Results for crystals of space group Amm2: volume per atom, maximum zone-centre phonon frequency without LO shift and formation energy

Below are the volume per atom, maximum zone-centre phonon frequency without LO shift and formation energy of 8 crystals of space group Amm2. They were calculated with UPET, using PET-MAD-S 1.6. The mean atomic mass required no calculation. It was determined from the formula of each crystal.

| crystal | volume per atom (Å³) | max. phonon at Γ, no LO shift (cm⁻¹) | mean atomic mass (u) | formation energy (eV/atom) |
|---|---|---|---|---|
| Sc3Al2InN6 | 12.41 | 811.4 | 32.31 | -1.4933 |
| Hf2TiTaN2 | 14.04 | 588.7 | 102.30 | -1.3117 |
| Hf2TiNbN2 | 14.11 | 596.9 | 87.63 | -1.3251 |
| ZrHf3N2 | 15.48 | 553.2 | 109.12 | -1.3855 |
| Al4Ag3 | 16.82 | 334.2 | 61.65 | 0.0585 |
| Ag3Sn4 | 22.73 | 155.9 | 114.06 | 0.1426 |
| Al2Ga2SbAs3 | 24.41 | 357.9 | 67.49 | -0.4285 |
| In5PS4Cl2 | 28.34 | 519.9 | 67.02 | -0.5690 |

As a tendency, the formation energy was lower for crystals with a higher maximum zone-centre phonon frequency without LO shift. Against this tendency, the formation energy of Hf2TiTaN2 (-1.3117 eV/atom) was higher than that of ZrHf3N2 (-1.3855 eV/atom), even though its maximum zone-centre phonon frequency without LO shift was higher (588.7 cm⁻¹ against 553.2 cm⁻¹). Of the entries, 4 contain nitrogen. Their mean maximum zone-centre phonon frequency without LO shift was 637.5 cm⁻¹, compared with 342.0 cm⁻¹ for the others.